### Calculated mean nearest-neighbour distance and surface energy of films with (001) faces that contain silicon

This table contains calculated values of mean nearest-neighbour distance and surface energy for 9 films with (001) faces that contain silicon. All calculations were done in SevenNet 0.13.0 using SevenNet-0.

| crystal | crystal structure | film | mean nearest-neighbour distance (Å) | surface energy (J/m²) |
|---|---|---|---|---|
| SrSi(001) | Cmcm | 8.1 Å | 2.815 | 0.5 |
| SrSi2(001) | P4_132 | 6.5 Å | 2.663 | 0.5 |
| WSi2(001) | I4/mmm | 7.8 Å | 2.574 | 1.2 |
| TiSiGe(001) | P2/c | 12.0 Å | 2.559 | 1.0 |
| WMo2Si6(001) | C222 | 6.6 Å | 2.539 | 1.1 |
| CoIrSi2(001) | P2_1 | 13.9 Å | 2.349 | 0.7 |
| Ni2SiGe(001) | P2_1/m | 17.0 Å | 2.326 | 1.0 |
| FeSi(001) | P2_13 | 6.6 Å | 2.321 | 2.0 |
| MgSiO3(001) | C2/m | 22.1 Å | 1.708 | 1.4 |

The mean nearest-neighbour distance is largest for SrSi(001) (2.815 Å) and smallest for MgSiO3(001) (1.708 Å). For most crystals in the table, a larger mean nearest-neighbour distance corresponds to a lower surface energy. The trend is broken by WSi2(001) and CoIrSi2(001). With 2.574 Å, WSi2(001) has a larger mean nearest-neighbour distance than CoIrSi2(001) with 2.349 Å, but the surface energy of WSi2(001) (1.2 J/m²) is higher than that of CoIrSi2(001) (0.7 J/m²).